Table of transverse speed of sound and elastic constant C11 for crystals that contain sodium

Calculated transverse speed of sound and elastic constant C11 are given below for 11 crystals that contain sodium. All values were obtained with PBEsol using the unnamed code.

| crystal | structure | transverse speed of sound (km/s) | C11 (GPa) |
|---|---|---|---|
| Na3CrBr6 | P-31c | 1.4 | 26 |
| Na6CdI8 | Fm-3m | 1.4 | 29 |
| KNaAl2Te4 | I422 | 1.7 | 33 |
| K2Na3Br5 | I4/mmm | 1.8 | 29 |
| Na2Zn | I4/mcm | 2.0 | 23 |
| NaAlS2 | I-42d | 2.4 | 82 |
| NaPt2 | cubic Laves | 2.4 | 220 |
| NaInS2 | R-3m | 2.8 | 108 |
| NaBiO3 | R3c | 2.9 | 181 |
| NaMnP | P4/nmm | 3.0 | 108 |
| NaLaTi2O6 | P4/mmm | 4.4 | 348 |

The elastic constant C11 and the transverse speed of sound tend to go up and down together across the table. Na2Zn does not follow this pattern: its transverse speed of sound is higher than that of Na6CdI8 (2.0 km/s against 1.4 km/s), yet its elastic constant C11 is lower (23 GPa against 29 GPa). NaLaTi2O6 has the highest elastic constant C11 in the table, at 348 GPa, while Na2Zn has the lowest, at 23 GPa.